The table lists the minimum direct gaps of 8 crystals of space group Imm2, as calculated with LDA in GPAW 26.7.0. All structures had been relaxed with r2SCAN before the values were calculated. The mean atomic mass is not a calculated result but follows from the formula.

```
crystal     minimum direct gap (eV)  mean atomic mass (u)
Sc3AlInN5                      0.96                    35
HfSi2SnO8                      2.90                    40
Al2GaAs2P                      1.58                    51
Hg2SiH2O5                      1.01                    51
SiGe5                          0.31                    65
Ga2InAs2P                      0.29                    73
Zn2CdHg2S5                     0.42                    80
Sc2GeTe3Se                     0.26                    89
```

The largest minimum direct gap in the table is found for HfSi2SnO8 (2.90 eV), the smallest for Sc2GeTe3Se (0.26 eV). A tendency is seen for the minimum direct gap to be smaller in crystals whose mean atomic mass is higher. An exception is Al2GaAs2P: its mean atomic mass is higher than that of Sc3AlInN5 (51 u against 35 u), yet its minimum direct gap is larger (1.58 eV against 0.96 eV).